# Comparing density of states near the Fermi level and net spin moment per atom across films that contain platinum

The table lists 8 films that contain platinum together with their density of states near the Fermi level and net spin moment per atom. All values were calculated with AM05 in SIESTA. The atomic positions and cell shapes had already been relaxed with PBEsol. The present calculations start from those structures.

```
crystal             crystal structure                    film  DOS within 0.2 eV of the Fermi level (states/eV per atom)  net moment per atom (μB)
VPt4Si2Ge(001)                      –   7 Å, V at the surface                                                        0.6                      0.26
MnCoNiPt(110)                       –  8 Å, Mn at the surface                                                        1.2                      1.56
Fe2Ni3Pt3(111)                      –  8 Å, Pt at the surface                                                        0.8                      1.07
CoPt(001)                        Pmma                   4.6 Å                                                        1.2                      1.27
MnCo2Ni2Pt2W(110)                   –   8 Å, W at the surface                                                        1.2                      0.75
NiPt(11-20)                   WC type                   5.4 Å                                                        1.9                      0.55
MnFeCo2Ni2Pt2(110)                  –  8 Å, Fe at the surface                                                        1.1                      1.46
FePt(110)                      P4/mmm                   9.5 Å                                                        0.9                      1.70
```

FePt(110) has the largest net spin moment per atom in the table, 1.70 μB. At the other end, VPt4Si2Ge(001) has the smallest net spin moment per atom, 0.26 μB. The density of states near the Fermi level does not follow the net spin moment per atom in any obvious way. Neither one rises or falls with the other across the table.